Computed density and mean nearest-neighbour distance of selected crystals that contain tin

We calculated the density and mean nearest-neighbour distance of 12 crystals that contain tin with PET-MAD-S 1.6, using UPET 0.3.1. The table shows the results. The mean atomic mass in the table is not a calculated result but follows directly from the formula.

| crystal | mean atomic mass (u) | density (g/cm³) | mean nearest-neighbour distance (Å) |
|---|---|---|---|
| Sn2PbTe3 (P-3m1) | 137.9 | 6.8 | 3.210 |
| Sn5Te3Se2 (R-3m) | 113.4 | 6.2 | 3.108 |
| K2SnBr6 (P4/mnc) | 75.1 | 3.8 | 2.807 |
| Cu3Pd3Sn2 (R-3m) | 93.4 | 10.3 | 2.643 |
| Pd5SiSn (R3m) | 97.0 | 9.7 | 2.587 |
| Hf2Fe4SnC (P4/mmm) | 88.9 | 11.5 | 2.518 |
| SiSnPbC (Cm) | 91.5 | 7.2 | 2.273 |
| NaLaSn2O6 (Fm-3m) | 49.5 | 6.3 | 2.181 |
| Ba2TiSnO6 (P4mm) | 53.7 | 6.6 | 2.137 |
| HfSnO4 (P-4m2) | 60.2 | 8.8 | 2.035 |
| Sn3PbF12 (P4/mmm) | 49.5 | 3.8 | 2.021 |
| Si2GeSnO8 (Pmmm) | 31.3 | 5.6 | 1.829 |

As a tendency, the mean atomic mass increases with the mean nearest-neighbour distance, so crystals with a larger mean nearest-neighbour distance mostly show a higher mean atomic mass. K2SnBr6 goes against this tendency: its mean nearest-neighbour distance is larger than that of Pd5SiSn (2.807 Å against 2.587 Å), yet its mean atomic mass is lower (75.1 u against 97.0 u). Another exception is found for NaLaSn2O6. With 2.181 Å, its mean nearest-neighbour distance is larger than the 2.035 Å of HfSnO4, but its mean atomic mass (49.5 u) is lower than that of HfSnO4 (60.2 u). The mean nearest-neighbour distance of Sn2PbTe3, 3.210 Å, is the largest value in the table, and that of Si2GeSnO8, 1.829 Å, is the smallest.